For 10 crystals with the half-Heusler structure, the table gives the density, density of states near the Fermi level and lattice parameter a as calculated with WC in GPAW.

```
crystal  density (g/cm³)  DOS within 0.2 eV of the Fermi level (states/eV per atom)   a (Å)
ZnCuN                7.3                                                      0.153  5.0588
NbNiSi               6.7                                                      0.923  5.6217
TiCuMo               6.6                                                      1.401  5.9213
TiAlMo               5.1                                                      1.436  6.0498
MnPtSn              10.6                                                      0.615  6.1274
InNiSn               8.4                                                      0.370  6.1419
InCuSn               7.8                                                      0.368  6.3219
MgAuSn               8.5                                                      0.340  6.4296
LiInSn               5.9                                                      0.426  6.4513
LuAuSn              11.5                                                      0.074  6.5678
```

- The highest density of states near the Fermi level belongs to TiAlMo, with 1.436 states/eV per atom. At the other end, the density of states near the Fermi level of LuAuSn is lowest, with 0.074 states/eV per atom.
- A higher density of states near the Fermi level largely goes together with a lower density, though not for every pair of crystals.
- MnPtSn departs from this trend: its density of states near the Fermi level is higher than that of ZnCuN (0.615 states/eV per atom against 0.153 states/eV per atom), yet its density is higher (10.6 g/cm³ against 7.3 g/cm³).
- The 6 crystals that contain tin have a mean density of states near the Fermi level of 0.365 states/eV per atom, and the others one of 0.978 states/eV per atom.